# Elastic constant C44, Debye temperature and band gap for crystals that contain gallium

VASP 6.6.1 was used with HSE06 to calculate the elastic constant C44, Debye temperature and band gap of the 9 crystals that contain gallium tabulated below.

```
crystal      structure  C44 (GPa)  elastic Debye temperature (K)  band gap (eV)
AgGaS2            P3m1         18                         238.03           1.85
Ga2SiSe          I-42d         47                         339.25           1.77
Al4GaSb2As3      I-4m2         50                         344.24           1.41
Ga2SiS           I-42d         50                         385.42           2.14
Al4GaAs3P2       I-4m2         61                         437.00           2.17
GaBiTeO6          P312         76                         440.81           3.65
Al4GaAs3N2       I-4m2         67                         481.39           1.83
MgGa2O4         spinel        123                         619.86           5.13
GaN           wurtzite        101                         643.11           3.25
```

On the whole, elastic constant C44 and Debye temperature rise together: where the elastic constant C44 is higher, the Debye temperature tends to be higher as well. The trend does not hold for GaBiTeO6 and Al4GaAs3N2. Although GaBiTeO6 has the higher elastic constant C44 of the two (76 GPa versus 67 GPa), its Debye temperature of 440.81 K is lower than that of Al4GaAs3N2 (481.39 K). At 123 GPa, the elastic constant C44 of MgGa2O4 is the highest in the table, whereas that of AgGaS2, at 18 GPa, is the lowest.